Computed maximum gap near the Fermi level and substitution energy for point defects in crystals that contain oxygen

This table gives calculated values, not measured ones: the maximum gap near the Fermi level and substitution energy of 11 point defects in crystals that contain oxygen, obtained with WC in SIESTA 5.4.2.

```
crystal   crystal structure                                                               defect  max. gap near the Fermi level (eV)  substitution energy (eV)
K2CaC2O6               R-3m                                           Sr-doped, cell of 44 atoms                                4.09                     0.627
LuYTa2O8                 P2                                           Ti-doped, cell of 24 atoms                                3.57                     2.103
NaCNO                   R3m                                            P-doped, cell of 32 atoms                                3.42                     2.383
LaYNb2O8                 C2                                           Mo-doped, cell of 24 atoms                                2.45                     3.201
YAuO2              P6_3/mmc                                           Al-doped, cell of 32 atoms                                1.81                     2.742
MgZnO2                 R-3m  N-doped, +2.4% biaxial strain in the (0001) plane, cell of 28 atoms                                1.77                     4.887
HfTi3O8                Cmmm                                            V-doped, cell of 24 atoms                                1.28                     2.386
SrTiO3               I4/mcm                                           Ni-doped, cell of 40 atoms                                0.56                     8.273
Cu2O                  Pn-3m                                            N-doped, cell of 24 atoms                                0.54                     2.158
SnO2               P4_2/mnm    In-doped, +3% biaxial strain in the (001) plane, cell of 24 atoms                                0.42                     1.895
WMoO6                  P4mm                                           Nb-doped, cell of 32 atoms                                0.37                    -0.899
```

Sorting by substitution energy leaves the maximum gap near the Fermi level without a recognizable pattern.

The defect energies refer to neutral defects, with atoms exchanged with the pure elements.